Each of the 11 films that contain aluminium in the table was calculated with PBEsol in VASP, and the table gives the resulting surface energy, electron affinity and ionisation energy.

| crystal | crystal structure | film | surface energy (J/m²) | electron affinity (eV) | ionisation energy (eV) |
|---|---|---|---|---|---|
| AlGa2InSb4(11-20) | P3m1 | 6.6 Å | 0.5 | 4.51 | 5.0 |
| AlGa2As2P(010) | Cm | 4.0 Å | 0.6 | 3.77 | 5.5 |
| AlGa2As3(010) | Imm2 | 18.1 Å | 0.7 | 4.29 | 5.1 |
| Al2In2As3P(010) | Cm | 10.3 Å | 0.7 | 4.37 | 5.2 |
| Al3In2As5(100) | Imm2 | 8.3 Å | 0.7 | 4.14 | 5.2 |
| GaAlAs2(100) | Pmn2_1 | 8.0 Å | 0.7 | 4.21 | 5.2 |
| Al2AsP(11-20) | P3m1 | 7.9 Å | 0.8 | 4.00 | 5.7 |
| Sc3AlInN5(110) | I4mm | 8.9 Å | 1.0 | 3.07 | 3.9 |
| ScAl2InO6(10-10) | P-3m1 | 8.4 Å | 1.1 | 3.91 | 5.9 |
| YScAlN3(11-20) | P3m1 | 6.4 Å | 2.1 | 2.06 | 3.4 |
| LiAlO2(11-20) | R-3m | 5.6 Å | 2.1 | 2.46 | 5.9 |

In most pairs of crystals, the one with the larger electron affinity has the lower surface energy. The tendency does not hold for AlGa2As3(010) and AlGa2As2P(010). Although the electron affinity of AlGa2As3(010) is larger (4.29 eV compared with 3.77 eV), its surface energy of 0.7 J/m² is higher than the 0.6 J/m² of AlGa2As2P(010).